Results for crystals of space group R3c: band gap and formation energy

The table lists the band gap and formation energy of 13 crystals of space group R3c, calculated with PBE in VASP 6.6.1.

| crystal | band gap (eV) | formation energy (eV/atom) |
|---|---|---|
| LaScO3 | 4.2 | -3.5236 |
| MgTiO3 | 3.4 | -2.9625 |
| HfZnO3 | 3.4 | -2.6458 |
| ZrZnO3 | 3.6 | -2.5619 |
| TiCrO3 | 0.0 | -2.4498 |
| TiZnO3 | 2.9 | -2.3678 |
| LiAgF3 | 0.0 | -1.8269 |
| TiIrO3 | 0.0 | -1.6277 |
| GaBiO3 | 2.9 | -1.4896 |
| LaGaSe3 | 1.8 | -1.1615 |
| Zr3CN | 0.0 | -1.0630 |
| TiCrS3 | 0.0 | -1.0119 |
| ZnSiTe3 | 0.0 | 0.0396 |

For formation energy, the extremes were ZnSiTe3 at 0.0396 eV/atom and LaScO3 at -3.5236 eV/atom. As a tendency, crystals with a larger band gap showed a lower formation energy. This did not hold for GaBiO3 and TiCrO3. GaBiO3 had a larger band gap (2.9 eV, against 0.0 eV for TiCrO3), and yet its formation energy was higher: -1.4896 eV/atom against -2.4498 eV/atom. The series TiZnO3 -2.3678 eV/atom, ZrZnO3 -2.5619 eV/atom, HfZnO3 -2.6458 eV/atom differed in one element only, taken down a group, and the formation energy fell throughout.